Below you find the minimum direct gaps for 6 crystals of space group C2/c. The numbers are calculated values. We used LDA in GPAW 26.7.0. The column for mean atomic mass needs no calculation. The formula gives it directly.

```
crystal    minimum direct gap (eV)  mean atomic mass (u)
MgSiO3                        4.96                  20.1
K2Sn2Se5                      0.98                  78.9
NiAs2                         0.52                  69.5
K2Pb2Se5                      1.09                  98.6
PtAs2                         0.49                 115.0
CaMgSi2O6                     5.30                  21.7
```

Compare the minimum direct gap with the mean atomic mass. On the whole, a larger minimum direct gap comes with a lower mean atomic mass. Compare K2Pb2Se5 with NiAs2. The minimum direct gap is 1.09 eV for K2Pb2Se5 and 0.52 eV for NiAs2. By the tendency, you would expect the opposite of what we find: the mean atomic mass of K2Pb2Se5 is higher, 98.6 u against 69.5 u. The minimum direct gap spans a range from 0.49 eV for PtAs2 to 5.30 eV for CaMgSi2O6.